## Calculated bulk modulus and lattice parameter b for crystals of space group Immm that contain nitrogen

Calculated here with PET-MAD-S 1.6 in UPET 0.3.1: bulk modulus and lattice parameter b of 10 crystals of space group Immm that contain nitrogen, one row per crystal.

```
crystal,bulk modulus (GPa),b (Å)
Y2In3N5,160.82,4.808
Y2AlN3,169.53,4.807
Sc2GaN3,208.09,4.484
Sc2AlN3,211.28,4.431
Sc3Al2N5,216.37,4.394
Zr2NbCN2,220.99,4.530
Hf3CN2,225.45,4.564
Al2InN3,239.54,4.328
NbV2CN2,270.31,4.273
Ti3V2N5,276.57,4.184
```

Set side by side, lattice parameter b and bulk modulus mostly run against each other, a larger lattice parameter b going with a lower bulk modulus. Not every pair follows the tendency. The lattice parameter b of Hf3CN2 is larger than that of Sc2AlN3 (4.564 Å versus 4.431 Å), while its bulk modulus of 225.45 GPa is higher than the 211.28 GPa of Sc2AlN3. The largest lattice parameter b in the table belongs to Y2In3N5 (4.808 Å), the smallest lattice parameter b to Ti3V2N5 (4.184 Å).